Minimum direct gap, ionisation energy and electron affinity of films that contain cadmium

Each of the 16 films that contain cadmium in this table has its minimum direct gap, ionisation energy and electron affinity given, calculated with PBE+D3(BJ) in VASP. Before these calculations, the structures had been relaxed with PBEsol.

```
crystal          crystal structure    film  minimum direct gap (eV)  ionisation energy (eV)  electron affinity (eV)
CdGeAs2(110)                 I-42d   8.4 Å                     0.82                   4.931                   4.364
CdBiBrO2(010)               P2_1/m   6.3 Å                     2.99                   5.907                   2.965
Be2Cd3TeS4(100)              I-4m2   7.7 Å                     0.71                   4.384                   3.676
ZnCdTe2(110)                 I-42d  11.1 Å                     1.56                   5.165                   3.609
ZnCd2SeS2(100)                Imm2   6.1 Å                     1.86                   5.799                   3.941
CdZnS2(11-20)                 P3m1   7.9 Å                     2.23                   6.110                   3.882
Mg4CdO5(010)                  Immm   8.7 Å                     2.24                   4.960                   2.752
ZnCd2Te3(11-20)               P3m1   6.7 Å                     1.64                   5.208                   3.569
CdTe(11-20)               wurtzite   9.2 Å                     1.73                   5.373                   3.647
Cd3Te2Se(100)                I-4m2   4.5 Å                     1.79                   5.347                   3.554
Cd2SnO4(010)                  Pbam   5.0 Å                     0.95                   5.633                   4.684
CdPbS2(10-10)                 R-3m   4.6 Å                     1.72                   5.162                   3.733
SrCdSbF(100)                P4/nmm   8.9 Å                     0.56                   3.019                   2.503
Zn3Cd2S5(11-20)                R3m   7.8 Å                     2.25                   6.119                   3.870
ZnCd4Se3S2(100)               Imm2   8.3 Å                     1.65                   5.811                   4.158
CdSe(110)              zinc blende  10.8 Å                     1.29                   5.629                   4.340
```

Crystals with a higher ionisation energy mostly have a larger minimum direct gap too. Mg4CdO5(010) and Cd2SnO4(010) are one counterexample. The ionisation energy of Cd2SnO4(010) (5.633 eV) is higher than that of Mg4CdO5(010) (4.960 eV), but the minimum direct gap of Cd2SnO4(010) (0.95 eV) is smaller than that of Mg4CdO5(010) (2.24 eV). The minimum direct gap ranges from 0.56 eV for SrCdSbF(100) up to 2.99 eV for CdBiBrO2(010). CdGeAs2(110) (ionisation energy 4.931 eV) and Mg4CdO5(010) (ionisation energy 4.960 eV) are nearly level in ionisation energy. In minimum direct gap they differ clearly, 0.82 eV against 2.24 eV.